### Results for point defects in crystals that contain oxygen: gap between filled and empty levels, distance to the site's neighbours and substitution energy

Below are gap between filled and empty levels, distance to the site's neighbours and substitution energy for 7 point defects in crystals that contain oxygen, as obtained from calculations with PBE in VASP.

| crystal | crystal structure | defect | gap between filled and empty levels (eV) | mean distance to neighbours (Å) | substitution energy (eV) |
|---|---|---|---|---|---|
| BaCaTi2O6 | Pmm2 | Pb-doped, cell of 40 atoms | 2.06 | 2.5038 | 4.01 |
| Zn2SiO4 | I-42d | Ag-doped, cell of 28 atoms | 0.26 | 2.1787 | 3.79 |
| Mg2Zn3O5 | R3m | Cl-doped, cell of 30 atoms | 0.00 | 2.4612 | 2.55 |
| KSrVO4 | Pnma | Pb-doped, cell of 28 atoms | 3.60 | 2.6647 | 4.22 |
| InGaZnO4 | R3m | Cd-doped, cell of 49 atoms | 1.00 | 2.2031 | 0.99 |
| VInB2O6 | R-3 | Ti-doped, cell of 40 atoms | 0.00 | 2.0226 | -1.56 |
| MgAlGaO4 | R3m | Hf-doped, cell of 28 atoms | 0.00 | 2.1356 | -1.60 |

Where the substitution energy is higher, the gap between filled and empty levels is usually larger too. Compared with Cd-doped InGaZnO4, Ag-doped Zn2SiO4 has a higher substitution energy (3.79 eV against 0.99 eV) but a smaller gap between filled and empty levels (0.26 eV against 1.00 eV), contrary to the tendency. Each defect is neutral, and the reference for its energy is the pure elements with which atoms are exchanged.